Films with (0001) faces: band gap and ionisation energy

Below are 13 films with (0001) faces with their band gap and ionisation energy. All values were calculated with PBEsol using GPAW.

| crystal | crystal structure | film | band gap (eV) | ionisation energy (eV) |
|---|---|---|---|---|
| Sc2Al8O15(0001) | – | 11 Å, Sc at the surface | 1.98 | 3.0 |
| CO2(0001) | P3_121 | 7.7 Å | 5.37 | 9.2 |
| Ti3Zn2O8(0001) | R-3m | 4.7 Å | 2.61 | 6.5 |
| Al2O3(0001) | R-3c | 6.5 Å | 5.10 | 7.0 |
| Ge(0001) | P6_3/mmc | 13.4 Å, H-capped | 0.21 | 4.3 |
| C5S2O8(0001) | – | 8 Å, S at the surface | 2.44 | 6.1 |
| SiO2(0001) | P3_121 | 7.3 Å | 3.65 | 8.5 |
| K3Sb(0001) | P6_3/mmc | 5.3 Å | 0.57 | 2.3 |
| KMo3Te3(0001) | P6_3/m | 9.1 Å | 0.24 | 4.4 |
| Si4H(0001) | – | 13 Å, H-capped, H at the surface | 0.61 | 4.5 |
| Si3Br(0001) | – | 10 Å, H-capped, Br at the surface | 0.56 | 5.1 |
| Te(0001) | P3_121 | 11.9 Å | 0.19 | 5.2 |
| ScInO3(0001) | R-3 | 14.3 Å | 2.94 | 6.3 |

Crystals with a larger band gap mostly have a higher ionisation energy as well. The tendency fails for Sc2Al8O15(0001) and Te(0001). Although Sc2Al8O15(0001) has the larger band gap (1.98 eV against 0.19 eV), its ionisation energy is lower (3.0 eV against 5.2 eV). The 7 crystals that contain oxygen have a mean band gap of 3.44 eV, the others one of 0.40 eV. The largest band gap in the table belongs to CO2(0001) (5.37 eV), the smallest to Te(0001) (0.19 eV). K3Sb(0001) (band gap 0.57 eV) and Si3Br(0001) (band gap 0.56 eV) are close in band gap but differ clearly in ionisation energy, 2.3 eV against 5.1 eV.